Listed here are 10 crystals of three elements together with their minimum direct gaps. The calculations used r2SCAN as implemented in the unnamed code. The structures used here had earlier been relaxed with PBEsol. Only the mean atomic mass is not calculated. It is fixed by the formula.

```
crystal,mean atomic mass (u),minimum direct gap (eV)
Na2PbO2 (P2_12_12_1),57,2.7
NbAlO4 (P-4m2),31,2.7
ScNbO4 (P-4m2),34,2.6
GeSn3O8 (I-42m),46,1.8
ScNiSb (half-Heusler),75,1.4
Ba2PbAs2 (Cmc2_1),126,0.8
VGaC2 (Cm),36,0.8
In2AsP (R3m),84,0.5
BaMn2Bi2 (I4/mmm),133,0.5
Ge5SnSe6 (Pm),80,0.2
```

The mean minimum direct gap is 2.5 eV among the 4 crystals that contain oxygen and 0.7 eV among the others. As a rule, the entries with a larger minimum direct gap are those with a lower mean atomic mass. Compare Na2PbO2 with VGaC2. Na2PbO2 has the larger minimum direct gap, 2.7 eV against 0.8 eV, and still its mean atomic mass of 57 u is higher than the 36 u of VGaC2.